# Computed density of states near the Fermi level and lattice parameter a of crystals of space group P-6m2 that contain tellurium

The table lists the density of states near the Fermi level and lattice parameter a of 9 crystals of space group P-6m2 that contain tellurium, calculated with rVV10 in the unnamed code. The mean atomic mass is not a calculated result but follows directly from the chemical formula.

| crystal | mean atomic mass (u) | DOS within 0.2 eV of the Fermi level (states/eV per atom) | a (Å) |
|---|---|---|---|
| ZrNbTe2S2 | 83.9 | 1.047 | 3.520 |
| TiTaTe2Se2 | 107.0 | 0.750 | 3.606 |
| ReMoTe4 | 132.1 | 0.581 | 3.662 |
| TaCoTe2Se2 | 108.8 | 0.801 | 3.573 |
| TaWTe4 | 145.9 | 0.541 | 3.666 |
| CdSnTe2 | 121.6 | 0.351 | 4.546 |
| TaNiTe2Se2 | 108.8 | 0.577 | 3.598 |
| NbTeS | 84.2 | 1.222 | 3.503 |
| TiWTe2S2 | 91.8 | 0.685 | 3.360 |

Where the mean atomic mass is higher, the lattice parameter a is usually larger too. The trend does not hold for TiWTe2S2 and ZrNbTe2S2. Although the mean atomic mass of TiWTe2S2 is higher (91.8 u compared with 83.9 u), its lattice parameter a is smaller, at 3.360 Å against 3.520 Å. The largest lattice parameter a in the set belongs to CdSnTe2, at 4.546 Å, while TiWTe2S2 has the smallest lattice parameter a, at 3.360 Å. Separating the 3 crystals that contain sulfur from the rest gives a mean lattice parameter a of 3.461 Å for this group and 3.775 Å for the remainder.

Whether each of these crystals can be synthesised is not established by such calculations. Some of them exist only on paper.